**Table of crystals that contain gold: density and mean nearest-neighbour distance**

This table covers 11 crystals that contain gold. For each, the density and mean nearest-neighbour distance were computed with MACE-MPA-0. MACE was used.

| crystal | structure | density (g/cm³) | mean nearest-neighbour distance (Å) |
|---|---|---|---|
| Zn2CuAuSi2 | F222 | 7.885 | 2.517 |
| Ni3Au2Sn2 | Cm | 11.218 | 2.574 |
| Al2Au3Pd3 | R-3m | 11.911 | 2.662 |
| Mn2CuAuSb2 | Cm | 8.159 | 2.668 |
| InCu2AgAu2 | I4mm | 11.464 | 2.699 |
| LuAuGe | P6_3mc | 12.156 | 2.737 |
| NiAuSn6Bi2 | C2 | 8.869 | 2.773 |
| Ti2AuPd | Pmm2 | 10.191 | 2.793 |
| Au3Pt3W2 | P4mm | 19.146 | 2.813 |
| Au2Pd | I4/mmm | 16.009 | 2.831 |
| InAu4P | F-43m | 12.830 | 2.934 |

A tendency is seen between density and mean nearest-neighbour distance. Where the density is higher, the mean nearest-neighbour distance is mostly larger too. Against this tendency, the mean nearest-neighbour distance of Al2Au3Pd3 (2.662 Å) is smaller than that of NiAuSn6Bi2 (2.773 Å), although Al2Au3Pd3 has a higher density (11.911 g/cm³ against 8.869 g/cm³). Ni3Au2Sn2 and Mn2CuAuSb2 form a further exception. Density: 11.218 g/cm³ for Ni3Au2Sn2, 8.159 g/cm³ for Mn2CuAuSb2. So the higher density belongs to Ni3Au2Sn2. Mean nearest-neighbour distance: 2.574 Å for Ni3Au2Sn2, 2.668 Å for Mn2CuAuSb2. Against the tendency, the mean nearest-neighbour distance of Ni3Au2Sn2 is smaller. The density ranges from 7.885 g/cm³ for Zn2CuAuSi2 to 19.146 g/cm³ for Au3Pt3W2.